For 11 crystals that contain zinc we list here the formation energy and electronic permittivity, which were obtained from calculations with r2SCAN, carried out in the unnamed code. Whether all of these crystals can be made is not something these calculations can tell, and several of them are known only on paper.

```
crystal      structure  formation energy (eV/atom)  electronic relative permittivity
ZnCd2Te3        Cmc2_1                     −0.5605                             7.463
NaZn2AlTe4       I-42m                     −0.6504                             6.573
MgZn3Te2Se2         C2                     −0.8208                             6.461
ZnAlGaSe4          I-4                     −0.8803                             6.145
Zr2TiZn3N6        P31m                     −1.0819                             8.605
MgZnSeS             Cc                     −1.2285                             4.854
Mg3ZnSe2S2          C2                     −1.3911                             4.415
Mg3ZnS4          P-43m                     −1.4865                             4.130
MgZn4S2O3           Cm                     −1.5138                             4.699
ZnGeO3             R-3                     −1.7555                             4.009
Ca2ZnO3          P-3m1                     −2.6110                             3.926
```

The formation energies range from −2.6110 eV/atom for Ca2ZnO3 up to −0.5605 eV/atom for ZnCd2Te3. The electronic permittivity and the formation energy tend to go together: where the electronic permittivity is higher, the formation energy is mostly higher as well. A departure from this tendency is seen for Zr2TiZn3N6 and NaZn2AlTe4. Of the two, Zr2TiZn3N6 has the higher electronic permittivity, 8.605 compared with 6.573, whereas its formation energy, −1.0819 eV/atom, is lower than the −0.6504 eV/atom of NaZn2AlTe4. Averaged over the 3 crystals that contain oxygen, the formation energy comes to −1.9601 eV/atom, compared with −1.0125 eV/atom for the remainder.